The table below lists the maximum gap near the Fermi level, maximum atomic spin moment and defect formation energy of 9 nitrogen interstitials, calculated with PBEsol in Quantum ESPRESSO.

```
crystal     crystal structure                                                                   defect  max. gap near the Fermi level (eV)  max. spin moment of an atom (μB)  defect formation energy (eV)
AlBN2                      Pm                                         N interstitial, cell of 33 atoms                                 1.5                              0.23                           2.0
Si3N4                   I-43d                                         N interstitial, cell of 29 atoms                                 2.0                              0.22                           4.7
GaAl3N4                 P-42m  N interstitial, −3% biaxial strain in the (001) plane, cell of 33 atoms                                 1.1                              0.28                           5.2
ScAl2In3N6                 Cm                                         N interstitial, cell of 37 atoms                                 0.3                              0.26                           2.6
RbC2N3                   Pbcm                                         N interstitial, cell of 25 atoms                                 3.0                              0.14                           2.4
Si2GeN4                    Cc                                         N interstitial, cell of 29 atoms                                 1.2                              0.21                           3.9
Li2SnN2                 P-3m1                                         N interstitial, cell of 31 atoms                                 0.5                              0.21                           2.7
Ge2SiN4                    Cc                                         N interstitial, cell of 29 atoms                                 0.9                              0.21                           3.6
InAlN2                   P3m1                                         N interstitial, cell of 37 atoms                                 0.4                              0.21                           2.9
```

At the top of the range in defect formation energy sits the N interstitial in GaAl3N4 with 5.2 eV, and at the bottom the N interstitial in AlBN2 with 2.0 eV. We see no clear connection between the maximum atomic spin moment and the defect formation energy among these crystals. Splitting the table helps here: 3 crystals contain silicon, with a mean defect formation energy of 4.1 eV, while the other crystals average 3.0 eV. All defects here are neutral. Their energies refer to atoms exchanged with the pure elements.